**Calculated density of states near the Fermi level and lattice parameter a of crystals with the Heusler structure**

The table below lists the density of states near the Fermi level and lattice parameter a of 8 crystals with the Heusler structure. All values were calculated with WC in GPAW 26.7.0.

| crystal | DOS within 0.2 eV of the Fermi level (states/eV per atom) | a (Å) |
|---|---|---|
| MnFe2Si | 1.0 | 5.548 |
| AlFe2Si | 0.8 | 5.576 |
| AlCu2Ru | 0.6 | 5.874 |
| MnNi2Sb | 0.5 | 5.976 |
| MgNi2Sn | 0.5 | 6.099 |
| MnGaPd2 | 0.5 | 6.115 |
| LiMg2Pd | 0.4 | 6.438 |
| LiAl2Cu | 0.2 | 6.011 |

As a general tendency, the density of states near the Fermi level is lower where the lattice parameter a is larger. MnGaPd2 and LiAl2Cu go against this. With 6.115 Å, MnGaPd2 has the larger lattice parameter a (for LiAl2Cu it is 6.011 Å), but the density of states near the Fermi level of MnGaPd2, 0.5 states/eV per atom, is higher than that of LiAl2Cu, 0.2 states/eV per atom. The lattice parameter a runs from 5.548 Å for MnFe2Si up to 6.438 Å for LiMg2Pd.